The volume per atom and density of 10 crystals of space group P-6m2 are tabulated below. I obtained them from calculations with PET-OMat-S, carried out in UPET 0.3.1. Mean atomic masses are taken from the formulas, not from the calculations.

| crystal | volume per atom (Å³) | mean atomic mass (u) | density (g/cm³) |
|---|---|---|---|
| CdPb4S5 | 31.61 | 110.15 | 5.786 |
| Sc2GaBi3 | 28.91 | 131.10 | 7.530 |
| Cu3SbP | 18.95 | 68.67 | 6.017 |
| LaAgO2 | 18.40 | 69.69 | 6.289 |
| GaIn5N6 | 14.75 | 60.66 | 6.827 |
| Mn3Ga | 11.75 | 58.63 | 8.285 |
| TaCo6Mo | 11.73 | 78.81 | 11.157 |
| Ru2WN3 | 10.56 | 71.33 | 11.215 |
| TaNiN2 | 10.29 | 66.91 | 10.803 |
| TaCoN2 | 10.25 | 66.97 | 10.854 |

Ru2WN3 has the highest density in the table, at 11.215 g/cm³, and CdPb4S5 the lowest density, at 5.786 g/cm³. I see a tendency for the volume per atom to run against the density: where the density is higher, the volume per atom is mostly smaller.

An example against the trend: Sc2GaBi3 has a higher density than LaAgO2, 7.530 g/cm³ compared with 6.289 g/cm³, and still a larger volume per atom, 28.91 Å³ compared with 18.40 Å³. The higher density of Sc2GaBi3 comes from its heavier atoms. Its mean atomic mass is 131.10 u, compared with 69.69 u for LaAgO2, and that outweighs its larger volume per atom. Taking only the 3 crystals that contain tantalum, I get a mean density of 10.938 g/cm³, compared with 7.421 g/cm³ for all other entries.